## The volumes per atom of crystals of two elements

For 8 crystals of two elements, the volumes per atom were calculated with PBE, using VASP. The results are collected in the table that follows. The mean atomic mass in the table is not a result of the calculations. It follows directly from the chemical formula.

| crystal | mean atomic mass (u) | volume per atom (Å³) |
|---|---|---|
| Cs2Cl (rutile) | 100 | 63.82 |
| Sb4C3 (F-43m) | 75 | 37.91 |
| Ta5Br3 (P4/mmm) | 143 | 24.02 |
| Mg5As (Cm) | 33 | 21.76 |
| BeSi (I-4m2) | 19 | 14.93 |
| TaH (Cmmm) | 91 | 11.28 |
| SiC2 (Imma) | 17 | 10.58 |
| MoH3 (P-3m1) | 25 | 7.06 |

The largest volume per atom in the table belongs to Cs2Cl (63.82 Å³), the smallest to MoH3 (7.06 Å³). As a rule, though not without exceptions, the mean atomic mass rises with the volume per atom. One departure from the rule concerns Mg5As and TaH. Although Mg5As has the larger volume per atom (21.76 Å³, compared with 11.28 Å³), its mean atomic mass of 33 u is lower than the 91 u of TaH.